Below are the Grüneisen parameter, density and elastic constant C44 of 10 crystals that contain arsenic. They come from PET-OMAD-S calculations in UPET.

```json
[
  {"crystal": "Al4SbAs3 (P-43m)", "Grüneisen parameter at 300 K": 0.4, "density (g/cm³)": 3.869, "C44 (GPa)": 44.7},
  {"crystal": "CaNi2As2 (I4/mmm)", "Grüneisen parameter at 300 K": 2.4, "density (g/cm³)": 6.350, "C44 (GPa)": 35.1},
  {"crystal": "TiAs (NiAs type)", "Grüneisen parameter at 300 K": 1.8, "density (g/cm³)": 5.980, "C44 (GPa)": 126.6},
  {"crystal": "BaFe2As2 (I4/mmm)", "Grüneisen parameter at 300 K": 1.8, "density (g/cm³)": 6.997, "C44 (GPa)": 45.3},
  {"crystal": "PdAsSe (P2_13)", "Grüneisen parameter at 300 K": 1.3, "density (g/cm³)": 7.681, "C44 (GPa)": 31.6},
  {"crystal": "GaIn2AsP2 (I-4m2)", "Grüneisen parameter at 300 K": 0.6, "density (g/cm³)": 4.943, "C44 (GPa)": 40.1},
  {"crystal": "PtAs2 (Pa-3)", "Grüneisen parameter at 300 K": 1.5, "density (g/cm³)": 10.656, "C44 (GPa)": 65.0},
  {"crystal": "SrMg2As2 (P-3m1)", "Grüneisen parameter at 300 K": 1.4, "density (g/cm³)": 3.869, "C44 (GPa)": 40.4},
  {"crystal": "Al4SbAs2P (P-42m)", "Grüneisen parameter at 300 K": 0.4, "density (g/cm³)": 3.598, "C44 (GPa)": 45.6},
  {"crystal": "GaAl3As4 (P-4m2)", "Grüneisen parameter at 300 K": 0.5, "density (g/cm³)": 4.088, "C44 (GPa)": 48.0}
]
```

Crystals with a larger Grüneisen parameter tend to have a higher density. Compare CaNi2As2 with PtAs2. The Grüneisen parameter of CaNi2As2 is larger, at 2.4 against 1.5. But its density is lower, at 6.350 g/cm³ against 10.656 g/cm³. For density, PtAs2 stands at the top with 10.656 g/cm³. Al4SbAs2P stands at the bottom with 3.598 g/cm³. The 3 crystals that contain aluminium have a mean density of 3.852 g/cm³. The others have a mean of 6.639 g/cm³.